Calculated minimum direct gaps of crystals of space group Imm2

Here we look at 18 crystals of space group Imm2. Their minimum direct gaps, given in the table, come from calculations with HSE06 carried out in VASP. The calculations were done on structures relaxed beforehand with a separate method, PBEsol. The mean atomic mass is simply obtained from the formula of each crystal, not from the calculations.

| crystal | mean atomic mass (u) | minimum direct gap (eV) |
|---|---|---|
| B3P2N | 18.06 | 1.85 |
| BaSrPb2O6 | 73.53 | 0.93 |
| AlGa2As3 | 65.20 | 1.85 |
| BaSrHf2O6 | 67.79 | 5.55 |
| Al2B3As2P3 | 32.92 | 0.91 |
| Al3In2As4P | 64.12 | 1.93 |
| Al3Sb2As | 66.56 | 1.84 |
| CsRbSnI5Br | 116.83 | 0.81 |
| Zn2BeS3 | 39.33 | 4.27 |
| Al3P2N | 26.15 | 1.04 |
| Al2GaBi2P | 95.44 | 0.20 |
| ScAl2InO6 | 30.97 | 4.12 |
| Si9Ge | 32.54 | 1.39 |
| Al3In2As3P2 | 59.73 | 2.11 |
| ZrTiPb2O6 | 64.95 | 4.25 |
| CaSc2TiO6 | 27.39 | 4.60 |
| Mg5TeSe4 | 56.50 | 2.86 |
| Si5Ge | 35.51 | 1.68 |

- The minimum direct gap is largest for BaSrHf2O6, at 5.55 eV, and smallest for Al2GaBi2P, at 0.20 eV.
- The minimum direct gap does not follow the mean atomic mass in any obvious way here.
- Among the crystals, 5 contain oxygen. Their mean minimum direct gap is 3.89 eV, against 1.75 eV for the others.